**Table of surface energy and mean nearest-neighbour distance for films that contain aluminium**

We consider 13 films that contain aluminium. Their surface energy and mean nearest-neighbour distance were computed in UPET at the PET-OMAD-S level and are listed below.

| crystal | crystal structure | film | surface energy (J/m²) | mean nearest-neighbour distance (Å) |
|---|---|---|---|---|
| Al2PN(11-20) | P3m1 | 3.5 Å | 0.501 | 1.915 |
| AlIn2Sb2N(100) | I-4m2 | 6.2 Å | 0.537 | 2.413 |
| AlSb(110) | zinc blende | 8.8 Å | 0.601 | 2.654 |
| Al2Ga2InAs5(100) | I-4m2 | 6.1 Å | 0.684 | 2.474 |
| AlGaS3(001) | C2/m | 6.8 Å | 0.690 | 2.250 |
| GaAlAs2(11-20) | R3m | 10.1 Å | 0.714 | 2.440 |
| AlInP2(11-20) | P3m1 | 6.0 Å | 0.776 | 2.385 |
| Al2GaP3(100) | I-4m2 | 3.9 Å | 0.806 | 2.291 |
| BaAl2Si2(010) | Pnma | 4.3 Å | 0.818 | 2.593 |
| Al3Ga2(010) | Immm | 6.2 Å | 0.822 | 2.818 |
| AlGaInN3(11-20) | P3m1 | 9.9 Å | 1.564 | 1.915 |
| ScAlO3(001) | Pnma | 9.9 Å | 1.806 | 1.916 |
| TiTaAl2Ru4(11-20) | R-3m | 6.4 Å | 2.755 | 2.573 |

For these crystals, the mean nearest-neighbour distance and the surface energy appear to be unrelated. A similar mean nearest-neighbour distance does not imply a similar surface energy. For Al2PN(11-20) the values are 1.915 Å and 0.501 J/m². For ScAlO3(001) they are 1.916 Å and 1.806 J/m². Of all entries, TiTaAl2Ru4(11-20) has the highest surface energy (2.755 J/m²). At the other end stands Al2PN(11-20), with 0.501 J/m².